## Crystals of three elements: effective electron mass and effective hole mass

The table below lists the effective electron mass and effective hole mass of 17 crystals of three elements. All values were calculated with r2SCAN+D3(BJ) in GPAW 26.7.0. The crystal structures were relaxed beforehand with PBEsol, a different method from the one used for the values here.

| crystal | structure | electron mass (mₑ) | hole mass (mₑ) |
|---|---|---|---|
| ZnHgSe2 | P3m1 | 0.05 | 0.123 |
| In3AsP2 | Imm2 | 0.05 | 0.135 |
| Na6BiP | P-6m2 | 0.07 | 0.202 |
| ZnHgS2 | P3m1 | 0.12 | 0.316 |
| GaAlAs2 | Cm | 0.12 | 0.195 |
| Cd3HgS4 | P-4m2 | 0.12 | 0.291 |
| ZnCd3S4 | P-4m2 | 0.17 | 0.364 |
| Cu4I3Cl | P-43m | 0.22 | 0.541 |
| AlIn3O6 | Cm | 0.23 | 1.452 |
| GaAlN2 | P3m1 | 0.25 | 0.712 |
| GaBP2 | P-4m2 | 0.26 | 0.243 |
| AlGa3O6 | Cm | 0.29 | 3.394 |
| CuBiTe2 | Pnma | 0.30 | 0.669 |
| AlGa5P6 | P3m1 | 0.33 | 0.253 |
| Li8TeS3 | Pm-3m | 0.39 | 0.644 |
| K2BrCl | P4/mmm | 0.42 | 1.459 |
| K4BrCl3 | Pm-3m | 0.43 | 1.576 |

Looking down the table, you will see that a larger effective hole mass mostly comes with a larger effective electron mass, although not in every case. A case that breaks the pattern is AlGa5P6. Its effective electron mass of 0.33 mₑ is larger than the 0.23 mₑ of AlIn3O6, and yet its effective hole mass, at 0.253 mₑ, is smaller than the 1.452 mₑ of AlIn3O6. Of all entries, AlGa3O6 has the largest effective hole mass (3.394 mₑ) and ZnHgSe2 has the smallest effective hole mass (0.123 mₑ).